# Computed values of work function and surface energy for films that contain gold

This table holds calculated work function and surface energy for 12 films that contain gold. I ran the calculations in VASP at the PBEsol level.

```
crystal            crystal structure    film  work function (eV)  surface energy (J/m²)
In2Ni2Au(11-20)                 P3m1   8.6 Å                4.51                   1.16
CuAuSn2(11-20)                 P-6m2   8.5 Å                4.51                   0.87
MgAu2Sn2Pb(11-20)                R3m   9.2 Å                4.15                   0.71
CuAuSn(001)                   I4/mmm  12.8 Å                4.59                   0.82
In4Au(110)                      Ccce  11.1 Å                4.11                   0.60
AuGe2(311)                  fluorite   3.7 Å                4.78                   0.83
AuO2(001)                   I4_1/amd  11.8 Å                6.48                   1.51
InAu3(100)                      Pmmn   4.7 Å                4.75                   0.79
AgAu6(001)                      C2/m  19.1 Å                5.09                   1.21
AuPt(11-20)                     R-3m   8.4 Å                5.29                   1.84
CuAu2(0001)                    P-3m1  19.8 Å                4.96                   0.81
Ga2Au(111)              antifluorite  14.1 Å                4.35                   0.79
```

In this table the highest surface energy belongs to AuPt(11-20), with 1.84 J/m², and the lowest surface energy to In4Au(110), with 0.60 J/m². In most pairs of crystals, the one with the higher surface energy also has the larger work function. The tendency does not hold for In2Ni2Au(11-20) and CuAu2(0001). The surface energy of In2Ni2Au(11-20) is higher (1.16 J/m² against 0.81 J/m²), but its work function (4.51 eV) is smaller than that of CuAu2(0001) (4.96 eV). Compared with InAu3(100), CuAuSn2(11-20) is also out of line. Its surface energy is higher (0.87 J/m² against 0.79 J/m²), whereas its work function is smaller (4.51 eV against 4.75 eV).